## A table of effective hole mass and formation energy for crystals that contain selenium

Using VASP with r2SCAN, we calculated the effective hole mass and formation energy of 14 crystals that contain selenium. The results are tabulated here.

| crystal | structure | hole mass (mₑ) | formation energy (eV/atom) |
|---|---|---|---|
| Ga4Cu2AsPSe4 | C222 | 0.179 | −0.54 |
| Zn7Te5SeS | Cm | 0.253 | −0.64 |
| Ca3SnSe4 | Pmmm | 0.264 | −1.82 |
| Zn3CdTeSe3 | R3m | 0.276 | −0.73 |
| Ge2TeSe | Cm | 0.279 | −0.09 |
| Zn2Cd4Se5S | P3m1 | 0.349 | −0.77 |
| Zn5Hg2Te6Se | Imm2 | 0.365 | −0.48 |
| In2CdSe2S2 | C2 | 0.409 | −0.75 |
| Y2CdSe4 | spinel | 0.420 | −1.79 |
| YAgSe2 | P3m1 | 0.504 | −1.43 |
| Ca3SeO2 | P-3m1 | 0.566 | −2.74 |
| HgPbSe2 | P3m1 | 0.580 | −0.32 |
| NaLiSe2 | P3m1 | 1.105 | −0.99 |
| Si3SnSe7S | P1 | 1.202 | −0.50 |

Across the set, formation energy spans −2.74 eV/atom (Ca3SeO2) to −0.09 eV/atom (Ge2TeSe). The tabulated values show no consistent link between formation energy and effective hole mass. The 4 crystals that contain tellurium have a mean formation energy of −0.48 eV/atom, the others −1.17 eV/atom.